For this table we calculated the density of states near the Fermi level, net spin moment per atom and degree of spin polarisation near the Fermi level of 9 crystals of three elements, using LDA as implemented in Quantum ESPRESSO. The geometries going into these calculations come from a prior relaxation with r2SCAN. The mean atomic mass is not a calculated result. It follows directly from the formula.

| crystal | structure | DOS within 0.2 eV of the Fermi level (states/eV per atom) | net moment per atom (μB) | degree of spin polarisation (%) | mean atomic mass (u) |
|---|---|---|---|---|---|
| Co6WMo | P-6m2 | 0.9 | 0.151 | 1 | 79 |
| Hf2Ru3N5 | I4/mmm | 0.7 | 0.106 | 3 | 73 |
| MnCoPd6 | P4/mmm | 1.3 | 0.948 | 47 | 94 |
| Mn5Al4Ga | P4/mmm | 1.2 | 0.973 | 65 | 45 |
| Fe3CoB4 | Pm | 0.7 | 0.434 | 70 | 34 |
| AlCoAg | half-Heusler | 1.9 | 0.461 | 75 | 65 |
| BaCrO3 | cubic perovskite | 0.8 | 0.384 | 80 | 47 |
| K2IrF6 | P-3m1 | 0.8 | 0.111 | 95 | 43 |
| Rb2CoF6 | Fm-3m | 0.9 | 0.111 | 100 | 38 |

Crystals with a higher degree of spin polarisation near the Fermi level tend to have a lower mean atomic mass, though not in every case. An example that goes the other way: the degree of spin polarisation near the Fermi level of AlCoAg (75 %) is higher than that of Mn5Al4Ga (65 %), and still AlCoAg has a higher mean atomic mass, 65 u compared with 45 u. If you sort by degree of spin polarisation near the Fermi level, Rb2CoF6 comes out on top with 100 %, while Co6WMo sits at the bottom with 1 %.